The table below lists distance to the site's neighbours and change in volume per atom for 10 point defects in crystals that contain selenium, all calculated with rVV10 in VASP.

```
crystal,crystal structure,defect,mean distance to neighbours (Å),change in volume (%)
GaTlSeS,P-6m2,25% Pb,2.8135,5.55
InSe,P-6m2,25% Y,2.8967,3.14
W4Te3Se5,Pm,"Ta-doped, cell of 24 atoms",2.6745,0.59
NbWSe4,P-6m2,"Ta-doped, cell of 24 atoms",2.6180,0.15
PbSe,rock salt,6.25% Bi,3.0644,-0.12
GeSb2Te2Se2,R3m,"S-doped, cell of 28 atoms",3.0364,-0.89
W2Te3Se,P3m1,8.33% As,2.5739,-1.36
Mo2Te3Se,P3m1,16.7% Sb,2.8443,-1.53
Zr2TeSe2S,P3m1,"Ta-doped, cell of 24 atoms",2.6658,-1.73
HfIn2Se3,P2_1/m,"Zn-doped, cell of 24 atoms",3.1658,-2.09
```

There is no obvious pattern linking the distance to the site's neighbours to the change in volume per atom in these results. A mean change in volume per atom of −0.98 % holds for the 5 crystals that contain tellurium, while the rest average 1.33 %. At one end of the change in volume per atom range we find GaTlSeS with 25% Pb with 5.55 %, and at the other end Zn-doped HfIn2Se3 with −2.09 %.